Each of the 10 niobium vacancies in crystals that contain carbon in the table was calculated with r2SCAN in VASP 6.6.1, and the rows give the resulting density of states near the Fermi level, outward shift of the neighbours, maximum shift of a host atom and defect formation energy.

\begin{tabular}{lrrrrrr}
\hline
crystal & crystal structure & defect & DOS within 0.4 eV of the Fermi level (states/eV per atom) & mean outward shift of neighbours (Å) & max. shift of a host atom (Å) & defect formation energy (eV) \\
\hline
TaNbVC3 & P3m1 & Nb vacancy, cell of 23 atoms & 0.33 & 0.02 & 0.15 & 4.334 \\
Ti3NbC2 & Imm2 & Nb vacancy, cell of 23 atoms & 0.59 & 0.04 & 0.10 & 4.314 \\
NbC & rock salt & Nb vacancy, cell of 53 atoms & 0.31 & 0.04 & 0.07 & 4.095 \\
ZrNbCN & P3m1 & Nb vacancy, cell of 35 atoms & 0.23 & 0.11 & 0.15 & 5.630 \\
Ta2NbC3 & P-6m2 & Nb vacancy, cell of 35 atoms & 0.30 & 0.06 & 0.11 & 4.145 \\
TiNbC2 & R-3m & Nb vacancy, cell of 27 atoms & 0.24 & 0.07 & 0.08 & 6.201 \\
TaNbC2 & P2/m & Nb vacancy (site 2 of 2), cell of 23 atoms & 0.29 & 0.04 & 0.09 & 4.297 \\
Ta3Nb2C5 & C2/m & Nb vacancy, cell of 29 atoms & 0.26 & 0.04 & 0.13 & 3.627 \\
Nb3CN2 & Immm & Nb vacancy (site 1 of 2), cell of 29 atoms & 0.35 & 0.05 & 0.19 & 1.335 \\
NbVC2 & R-3m & Nb vacancy, cell of 27 atoms & 0.37 & 0.00 & 0.15 & 4.269 \\
\hline
\end{tabular}

In most pairs of crystals, the one with the larger outward shift of the neighbours has the lower density of states near the Fermi level. The outward shift of the neighbours of the Nb vacancy in Ti3NbC2 is larger than that of the Nb vacancy in TaNbVC3, 0.04 Å compared with 0.02 Å, and still its density of states near the Fermi level is higher: 0.59 states/eV per atom for the Nb vacancy in Ti3NbC2, 0.33 states/eV per atom for the Nb vacancy in TaNbVC3. No crystal here exceeds the Nb vacancy in ZrNbCN in outward shift of the neighbours, which reaches 0.11 Å, and none falls below the Nb vacancy in NbVC2, which comes to 0.00 Å.

The energies listed are for neutral defects, where atoms are exchanged with the pure elements.